The following table reports calculated values of the formation energy and volume per atom for 12 crystals of space group P-3m1 that contain nitrogen, obtained at the PET-MAD-S 1.6 level in UPET.

```
crystal     formation energy (eV/atom)  volume per atom (Å³)
HfTiVN3                          -1.70                 9.962
YAl2N3                           -1.42                10.321
ZrMo2N3                          -0.80                10.645
ZrTiTaN3                         -1.64                10.773
YGa2N3                           -0.69                11.047
HfMoN2                           -1.00                11.077
Zr2TiN3                          -1.94                11.290
Hf3Mo3C2N4                       -0.61                11.402
Mg2NF                            -1.77                11.589
Zr3HfMo2N6                       -1.18                11.633
YIn2N3                           -0.65                13.173
Zr2SN2                           -2.02                14.566
```

No consistent connection between the formation energy and the volume per atom emerges from these data. Of the crystals in the table, Zr2SN2 has the largest volume per atom, at 14.566 Å³, while HfTiVN3 has the smallest, at 9.962 Å³.